The following table gathers the longitudinal speed of sound, bulk modulus and Poisson's ratio of 11 crystals with the zinc-blende structure. All values come from calculations with SevenNet-l3i5, carried out in SevenNet.

| crystal | longitudinal speed of sound (km/s) | bulk modulus (GPa) | Poisson's ratio |
|---|---|---|---|
| GaSb | 2.95 | 24.5 | 0.2188 |
| SiC | 10.70 | 196.5 | 0.2378 |
| AlN | 10.55 | 205.4 | 0.2686 |
| BeSe | 5.69 | 79.5 | 0.2733 |
| GaN | 7.06 | 175.1 | 0.2820 |
| GaAs | 4.44 | 60.5 | 0.2919 |
| AlP | 7.82 | 86.1 | 0.2922 |
| CdSe | 3.44 | 44.6 | 0.3602 |
| CdS | 4.01 | 53.3 | 0.3688 |
| GePb | 2.32 | 32.8 | 0.4504 |
| MnSe | 3.87 | 56.2 | 0.4534 |

We can see a general tendency here: where the longitudinal speed of sound is higher, the bulk modulus is mostly higher as well. Looking closely, GaSb and GePb do not fit the pattern. The longitudinal speed of sound is 2.95 km/s for GaSb and 2.32 km/s for GePb, while the bulk modulus is 24.5 GPa for GaSb and 32.8 GPa for GePb, so the bulk modulus of GaSb is lower.